Computed maximum atomic spin moments of selected crystals that contain vanadium

This table gives the maximum atomic spin moments of 18 crystals that contain vanadium, as obtained from HSE06 calculations carried out in VASP. The geometries entering these calculations come from a prior relaxation with PBEsol. Unlike the other columns, the mean atomic mass does not come from the calculations but simply from the formula.

| crystal | max. spin moment of an atom (μB) | mean atomic mass (u) |
|---|---|---|
| TiVO4 (P-42_1m) | 1.0 | 27.1 |
| TiVO4 (Pmc2_1) | 1.0 | 27.1 |
| V2MnCrO7 (C2) | 4.4 | 29.2 |
| V2MnNiO7 (C2) | 4.4 | 29.8 |
| TiNbV2O8 (Pm) | 1.6 | 30.9 |
| NbVO4 (P2_1/m) | 1.7 | 34.6 |
| NbVO4 (P2_1) | 1.8 | 34.6 |
| HfTiV2O8 (Pm) | 1.0 | 38.0 |
| TaNbV2O8 (C222) | 1.9 | 42.0 |
| SrNdV2O5 (P4/mmm) | 3.0 | 46.0 |
| KVSeO (Pmm2) | 2.0 | 46.3 |
| La2VZnO6 (P4/mmm) | 0.9 | 49.0 |
| TaVO4 (P-4m2) | 1.9 | 49.3 |
| Nd2VZnO6 (P4/mmm) | 2.8 | 50.1 |
| Ta2NbVO8 (Pmmm) | 1.9 | 52.8 |
| NbVSe2O2 (Cmmm) | 1.9 | 55.6 |
| Zr2HfVS8 (C222) | 1.3 | 55.7 |
| HfVSe4 (Cmmm) | 1.8 | 90.9 |

If the table is split into the 4 crystals that contain titanium and the others, the mean maximum atomic spin moment is 1.1 μB for the first group and 2.3 μB for the second. In this table, the maximum atomic spin moment and the mean atomic mass show no clear relation to each other.